We calculated minimum optical phonon frequency and shear modulus for 11 crystals that contain hafnium. The runs used SevenNet-0 in SevenNet 0.13.0. Results are in the table. The mean atomic mass is not a calculated result. It follows from the formula.

```
crystal           min. optical phonon at Γ (cm⁻¹)  mean atomic mass (u)  shear modulus (GPa)
Ca4HfO6 (R-3c)                               85.7                 39.53                   37
Hf2SiGeO8 (C2/m)                             76.2                 48.81                  114
Hf3TiC3N (R3m)                               75.4                 79.17                  132
ZrHf3Se8 (Amm2)                              55.5                104.87                   17
HfTaSi4 (Pmma)                               37.3                 78.63                   50
Hf5Al2C3 (R-3m)                              33.5                 98.24                   62
MgHf2Ti (Pmm2)                               27.6                107.29                   19
HfSi2SnO8 (C2)                               24.3                 40.11                   17
HfTi2TaO8 (C2/m)                            −34.9                 48.60                   81
HfNbCl6 (Fm-3m)                             −86.3                 60.51                   16
Hf2TiVO8 (P2/m)                            −144.8                 48.65                   86
```

The shear modulus of Hf3TiC3N is the highest in the set (132 GPa). The shear modulus of HfNbCl6 is the lowest (16 GPa). No clear link between the minimum optical phonon frequency and the shear modulus appears in these results.

The table lists imaginary frequencies as negative numbers. If one appears, the structure is not stable in this form.